None of the values in this table are measured. The densities of states near the Fermi level of these 11 crystals that contain silicon come from PBE calculations carried out in SIESTA. Do not confuse the mean atomic mass with the calculated values. It is taken from the formula.

| crystal | DOS within 0.2 eV of the Fermi level (states/eV per atom) | mean atomic mass (u) |
|---|---|---|
| RuSiS4 (Cmmm) | 0.44 | 42.90 |
| HfTa2Si6 (C222) | 0.22 | 78.77 |
| Pt3IrSi4 (Pm) | 0.25 | 111.22 |
| NbW2Si6 (C2/m) | 0.25 | 69.90 |
| Si3SnC2 (P3m1) | 0.08 | 37.83 |
| NbWSi4 (C2/m) | 0.26 | 64.85 |
| HfNiSi2Ge2 (F222) | 0.57 | 73.10 |
| Ti3VSi2Ge2 (Pm) | 0.54 | 49.50 |
| Zr2HfNbSi4 (Pmmm) | 0.50 | 70.77 |
| TaIrSi2 (Pmn2_1) | 0.40 | 107.33 |
| ZrCuSiAs (P4/nmm) | 0.18 | 64.44 |

The highest density of states near the Fermi level in the table belongs to HfNiSi2Ge2, at 0.57 states/eV per atom, and the lowest to Si3SnC2, at 0.08 states/eV per atom. For this set of crystals, density of states near the Fermi level and mean atomic mass appear to be unrelated.